Ionisation energy and band gap across films that contain mercury, calculated values

I ran PBE calculations in CP2K for 10 films that contain mercury and collected their ionisation energy and band gap in the table below. Structural relaxation was done separately, with PBEsol, before the calculations reported here.

| crystal | crystal structure | film | ionisation energy (eV) | band gap (eV) |
|---|---|---|---|---|
| MnHgSeS(11-20) | P3m1 | 8.3 Å | 5.0 | 0.38 |
| HgTe(110) | zinc blende | 11.5 Å | 4.7 | 0.44 |
| K4HgP2(11-20) | R-3m | 5.6 Å | 2.1 | 0.61 |
| HgS(110) | zinc blende | 8.3 Å | 5.5 | 0.77 |
| Cd5HgTe3Se3(010) | Cm | 13.4 Å | 5.3 | 0.90 |
| Hg5TeSe2S2(100) | Imm2 | 4.3 Å | 5.1 | 0.92 |
| Mg3Zn2HgO6(100) | C2 | 4.9 Å | 5.8 | 1.47 |
| HgCdTe2(11-20) | P3m1 | 6.9 Å | 5.2 | 1.52 |
| ZnCdHgS3(11-20) | P3m1 | 8.0 Å | 5.9 | 1.52 |
| Zn3CdHgS5(11-20) | R3m | 5.9 Å | 6.0 | 2.01 |

Crystals with a larger band gap tend to have a higher ionisation energy as well, though not in every case. An example against the trend: K4HgP2(11-20) has a larger band gap than MnHgSeS(11-20), 0.61 eV compared with 0.38 eV, and still a lower ionisation energy, 2.1 eV compared with 5.0 eV. Taking only the 3 crystals that contain zinc, I get a mean band gap of 1.67 eV, compared with 0.79 eV for all other entries.